# Results for films that contain titanium: work function and density of states near the Fermi level

For each of 19 films that contain titanium, we calculated the work function and density of states near the Fermi level with PBEsol, using GPAW, and the results are collected in the table below. Keep in mind that a different method, PBE, was used to relax the crystal structures before these calculations were done.

| crystal | crystal structure | film | work function (eV) | DOS within 0.2 eV of the Fermi level (states/eV per atom) |
|---|---|---|---|---|
| Ti3CuSi2(100) | – | 10 Å, Cu at the surface | 3.1 | 0.86 |
| Ti2N(001) | rutile | 7.6 Å | 3.2 | 0.96 |
| TiTa2(001) | – | 10 Å, Ti at the surface | 3.3 | 1.38 |
| Zr3TiN2(010) | Amm2 | 7.7 Å | 3.4 | 0.91 |
| Ti3AlSi2(100) | – | 10 Å, Al at the surface | 3.4 | 0.70 |
| ZrTiSi4(001) | – | 9 Å, Zr at the surface | 3.5 | 0.62 |
| TiCu(100) | P4/nmm | 4.7 Å | 3.7 | 1.14 |
| MgZr2TiBi2(100) | Immm | 8.3 Å | 3.9 | 0.93 |
| TiGe2(001) | Fddd | 4.4 Å | 4.0 | 0.59 |
| TiSiGe(001) | C2/c | 6.5 Å | 4.0 | 0.98 |
| Ti2Ag(001) | I4/mmm | 12.1 Å | 4.0 | 1.71 |
| TiSiSn(001) | – | 7 Å, Sn at the surface | 4.2 | 0.65 |
| TiTa2NbSi4(100) | – | 7 Å, Nb at the surface | 4.2 | 0.75 |
| TiH2(111) | fluorite | 15.3 Å | 4.2 | 0.69 |
| TiAl4(100) | C2/m | 10.9 Å | 4.4 | 0.54 |
| TiGa3(100) | I4/mmm | 7.6 Å | 4.5 | 0.76 |
| TiAlMo2(001) | – | 10 Å, Al at the surface | 4.5 | 0.83 |
| TiMoSi2(100) | Pmn2_1 | 5.9 Å | 4.5 | 0.77 |
| TiCoAuMo(110) | P4mm | 6.7 Å | 4.6 | 1.29 |

In this table the work function and the density of states near the Fermi level show no clear relation to each other. The density of states near the Fermi level is highest for Ti2Ag(001) (1.71 states/eV per atom) and lowest for TiAl4(100) (0.54 states/eV per atom).